For 9 films that contain caesium, the band gap and surface energy given here come from PBE calculations run in Quantum ESPRESSO.

```json
[
  {"crystal": "Cs2O(11-20)", "crystal structure": "R-3m", "film": "12.8 Å", "band gap (eV)": 0.6, "surface energy (J/m²)": 0.14},
  {"crystal": "Cs2SnI6(111)", "crystal structure": "Fm-3m", "film": "7.0 Å", "band gap (eV)": 0.7, "surface energy (J/m²)": 0.04},
  {"crystal": "Cs2TlFeF6(110)", "crystal structure": "Fm-3m", "film": "6.6 Å", "band gap (eV)": 1.7, "surface energy (J/m²)": 0.16},
  {"crystal": "CsRbH2(11-20)", "crystal structure": "R-3m", "film": "6.6 Å", "band gap (eV)": 1.8, "surface energy (J/m²)": 0.23},
  {"crystal": "CsInI2(10-10)", "crystal structure": "P-3m1", "film": "13.4 Å", "band gap (eV)": 2.5, "surface energy (J/m²)": 0.07},
  {"crystal": "Cs2SnCl6(111)", "crystal structure": "Fm-3m", "film": "18.6 Å", "band gap (eV)": 2.7, "surface energy (J/m²)": 0.06},
  {"crystal": "CsGeCl3(11-20)", "crystal structure": "R3m", "film": "7.7 Å", "band gap (eV)": 3.2, "surface energy (J/m²)": 0.05},
  {"crystal": "Cs2BrCl(010)", "crystal structure": "C2/m", "film": "5.1 Å", "band gap (eV)": 4.1, "surface energy (J/m²)": 0.14},
  {"crystal": "Cs2GeF6(110)", "crystal structure": "Fm-3m", "film": "13.0 Å", "band gap (eV)": 5.8, "surface energy (J/m²)": 0.13}
]
```

The table gives no sign of a systematic relation between surface energy and band gap. The surface energy ranges from 0.04 J/m² for Cs2SnI6(111) to 0.23 J/m² for CsRbH2(11-20).